The table below gives the elastic constant C11, basal-plane thermal expansion coefficient at 300 K and density of 9 crystals of two elements, all calculated with PET-OMAD-S in UPET.

```
crystal           C11 (GPa)  basal-plane thermal expansion coefficient at 300 K (×10⁻⁶/K)  density (g/cm³)
CuRu (WC type)          342                                                           5.8            10.82
Al5Mo (P6_322)          236                                                          10.6             4.22
TiGa3 (I4/mmm)          187                                                          11.4             7.01
NiTe (NiAs type)        162                                                          11.2             8.64
TiAl (I4_1/amd)         140                                                          12.2             3.88
SiO2 (I-42d)             81                                                          18.6             2.18
AlCl3 (R-3c)             74                                                          21.2             2.76
SiS2 (P3_221)            51                                                          38.9             2.43
BeCl2 (P3_121)           31                                                          30.6             2.15
```

Crystals with a larger basal-plane thermal expansion coefficient at 300 K tend to have a lower elastic constant C11, although the relation is not strict. One exception is TiGa3: its basal-plane thermal expansion coefficient at 300 K of 11.4 ×10⁻⁶/K is larger than the 11.2 ×10⁻⁶/K of NiTe, but its elastic constant C11, 187 GPa, is higher than that of NiTe, 162 GPa. The basal-plane thermal expansion coefficient at 300 K ranges from 5.8 ×10⁻⁶/K for CuRu to 38.9 ×10⁻⁶/K for SiS2.